The table lists the maximum shift of a host atom, maximum gap near the Fermi level and defect formation energy of 8 point defects in crystals that contain nitrogen. I calculated all values with r2SCAN in the unnamed code.

```
crystal     crystal structure                                               defect  max. shift of a host atom (Å)  max. gap near the Fermi level (eV)  defect formation energy (eV)
YGa2N3                   P3m1           Ga vacancy (site 1 of 2), cell of 23 atoms                          0.296                                 0.6                           6.7
YSc2Ga2N5                R-3m  N vacancy (next to 3 Ga and 3 Sc), cell of 29 atoms                          0.086                                 0.8                           3.1
Al2GaInN4                Pmm2                    Ga interstitial, cell of 33 atoms                          0.894                                 1.3                           7.5
AlGaIn2N4                 I-4                  Al-on-Ga antisite, cell of 32 atoms                          0.052                                 1.4                          -1.9
Sc4In3N7                 C2/m    Sc-on-In antisite (site 2 of 2), cell of 28 atoms                          0.068                                 1.6                          -4.6
GaInN2                     Cm            N vacancy (site 6 of 6), cell of 35 atoms                          0.286                                 1.6                           2.4
SiGe3Sn2N8                R3m                  Sn-on-Ge antisite, cell of 28 atoms                          0.105                                 1.9                           0.7
Sc3AlIn2N6               P31m                  Al-on-In antisite, cell of 36 atoms                          0.232                                 2.1                          -2.4
```

Crystals with a higher defect formation energy mostly have a larger maximum shift of a host atom as well. The tendency does not hold for the N vacancy in YSc2Ga2N5 and the Al-on-In antisite in Sc3AlIn2N6. With 3.1 eV against -2.4 eV, the N vacancy in YSc2Ga2N5 has the higher defect formation energy, but its maximum shift of a host atom, 0.086 Å, is smaller than that of the Al-on-In antisite in Sc3AlIn2N6, 0.232 Å.

The defects are neutral, and their energies are for atoms exchanged with the pure elements.